Runs with PET-OMat-S+D3(BJ) in UPET give the mean nearest-neighbour distance and surface energy of 7 films with (10-10) faces shown below.

\begin{tabular}{lrrrr}
\hline
crystal & crystal structure & film & mean nearest-neighbour distance (Å) & surface energy (J/m²) \\
\hline
CdTe(10-10) & wurtzite & 7.9 Å & 2.7755 & 0.32 \\
GaSb(10-10) & wurtzite & 15.2 Å & 2.6399 & 0.59 \\
GaAs(10-10) & wurtzite & 10.4 Å & 2.4349 & 0.72 \\
Ga3As2P(10-10) & P6\_3mc & 10.2 Å & 2.3916 & 0.76 \\
AlGa2In3N6(10-10) & P31m & 15.2 Å & 1.9639 & 1.47 \\
HfSiC2(10-10) & P6\_3mc & 5.8 Å & 1.9365 & 1.75 \\
AlN(10-10) & P6\_3/mmc & 8.6 Å & 1.8850 & 2.33 \\
\hline
\end{tabular}

Of all entries, AlN(10-10) has the highest surface energy, 2.33 J/m², and CdTe(10-10) the lowest, 0.32 J/m². Ranked by mean nearest-neighbour distance, the crystals stand in strictly reverse order of surface energy.